## Results for sheets that contain molybdenum: effective electron mass and effective hole mass

The table lists the calculated effective electron mass and effective hole mass of 8 sheets that contain molybdenum. All values were obtained with LDA in CP2K.

| crystal | form | electron mass (mₑ) | hole mass (mₑ) |
|---|---|---|---|
| MoSeS | single layer | 0.50 | 0.597 |
| MoS2 | 5 layers | 0.59 | 0.598 |
| MoO3 | single layer | 0.45 | 1.138 |
| MoTe2 | 4 layers | 0.51 | 1.150 |
| MoS3 | single layer | 1.25 | 1.295 |
| Mo2Te2SeS | single layer | 0.76 | 2.795 |
| MoTeS | single layer | 0.64 | 4.039 |
| Mo4Te4Se3S | single layer | 1.22 | 4.645 |

Where the effective hole mass is larger, the effective electron mass is mostly larger too. An exception to this trend is MoTeS: its effective hole mass is larger than that of MoS3 (4.039 mₑ vs 1.295 mₑ), yet its effective electron mass is smaller (0.64 mₑ vs 1.25 mₑ). The effective electron mass ranges from 0.45 mₑ for MoO3 to 1.25 mₑ for MoS3.